Crystals of two elements, calculated volumes per atom

The table below lists volumes per atom for 19 crystals of two elements, calculated with BLYP+D3(BJ) in the unnamed plane-wave code. The mean atomic mass is not a calculated result. It follows from the formula.

```
crystal    structure  mean atomic mass (u)  volume per atom (Å³)
BiTe            R-3m                   168                  32.6
HgSe     zinc blende                   140                  29.8
WSi2          I4/mmm                    80                  13.2
NaBi          P4/mmm                   116                  26.1
HfO2          rutile                    70                  12.8
BN              Fmm2                    12                   8.8
VH         rock salt                    26                   7.1
GaP      zinc blende                    50                  20.2
PtSe2      CdI2 type                   118                  20.0
MgSi          P4/mmm                    26                  16.3
HgTe            Cmcm                   164                  28.1
LaH3           Fm-3m                    35                  10.5
GaN         wurtzite                    42                  11.4
BaO2          I4/mmm                    56                  16.8
TaN          WC type                    97                  10.8
HgTe     zinc blende                   164                  35.4
TiCo       CsCl type                    53                  12.4
HfN      zinc blende                    96                  14.6
GaN      zinc blende                    42                  11.6
```

HgTe (zinc blende) has the largest volume per atom, 35.4 Å³, and VH the smallest, 7.1 Å³. Volume per atom generally follows mean atomic mass: crystals whose mean atomic mass is higher mostly have a larger volume per atom. TaN and MgSi run against this tendency. TaN has the higher mean atomic mass, 97 u against 26 u, yet its volume per atom is smaller: 10.8 Å³ against 16.3 Å³. Of the crystals, 3 contain tellurium. Their volume per atom averages 32.0 Å³, against 15.2 Å³ for the remainder.